The density of states near the Fermi level and maximum shift of a host atom of 12 point defects in crystals that contain molybdenum follow, all computed in VASP 6.6.1 with PBE+D3(BJ).

| crystal | crystal structure | defect | DOS within 0.4 eV of the Fermi level (states/eV per atom) | max. shift of a host atom (Å) |
|---|---|---|---|---|
| TaMo3Te2S6 | P-6m2 | S vacancy (site 2 of 3), cell of 35 atoms | 0.21 | 0.4 |
| NbMo2Se3S3 | P3m1 | S vacancy (site 1 of 3), cell of 35 atoms | 0.25 | 0.0 |
| NbMoSe4 | P-6m2 | Nb vacancy, cell of 23 atoms | 0.29 | 0.1 |
| TaMoSe2S2 | P-6m2 | Ta-on-Se antisite, −3% biaxial strain in the (0001) plane, cell of 24 atoms | 0.31 | 0.2 |
| Mo2Sn2SeS7 | Pm | Se-on-Mo antisite (next to 6 S), cell of 24 atoms | 0.32 | 2.9 |
| NbMo3S8 | Pmm2 | S vacancy (site 2 of 4), cell of 23 atoms | 0.33 | 0.0 |
| TaW2MoS8 | P3m1 | Ta interstitial, cell of 37 atoms | 0.33 | 1.4 |
| TiMoSe3S | P3m1 | Se-on-Mo antisite, cell of 24 atoms | 0.43 | 0.2 |
| TaMoSe4 | P-6m2 | Se vacancy (next to 3 Mo), −0.75% biaxial strain in the (0001) plane, cell of 23 atoms | 0.47 | 0.0 |
| NbMoSe2S2 | P3m1 | S vacancy (next to 3 Mo), cell of 23 atoms | 0.47 | 0.1 |
| WMoTe4 | P2_1/m | W vacancy, cell of 23 atoms | 0.48 | 0.4 |
| NbMoS4 | Pmma | Nb vacancy, cell of 23 atoms | 0.57 | 0.1 |

The density of states near the Fermi level ranges from 0.21 states/eV per atom for the S vacancy in TaMo3Te2S6 to 0.57 states/eV per atom for the Nb vacancy in NbMoS4. The maximum shift of a host atom and the density of states near the Fermi level show no clear relation here.